Crystals that contain oxygen: density and maximum atomic spin moment

Here we compare 8 crystals that contain oxygen. For each, the table gives the density and maximum atomic spin moment. These were calculated with r2SCAN, using GPAW.

```
crystal    structure  density (g/cm³)  max. spin moment of an atom (μB)
HfTiTaO6        Imm2             9.11                             0.801
CaRu2PbO6      I-42m             7.62                             1.428
SrRuO3        I4/mcm             6.48                             1.452
Ta2NiO6         Cmmm             8.41                             1.696
LaVO3           R-3c             6.54                             1.762
CaMgMn3O8         Cm             4.19                             2.852
MnGa2O4       spinel             5.63                             4.363
MnGa4FeO8      F-43m             5.70                             4.375
```

HfTiTaO6 has the highest density here, 9.11 g/cm³. CaMgMn3O8 has the lowest, 4.19 g/cm³. Crystals with a higher density mostly have a smaller maximum atomic spin moment. This is a tendency, not a strict rule. Compare MnGa4FeO8 with CaMgMn3O8. The density of MnGa4FeO8 is higher, 5.70 g/cm³ against 4.19 g/cm³. But the maximum atomic spin moment of MnGa4FeO8 is larger, 4.375 μB against 2.852 μB. Keep one limit in mind. Such calculations cannot show that every crystal here can be made. Some have only been described on paper.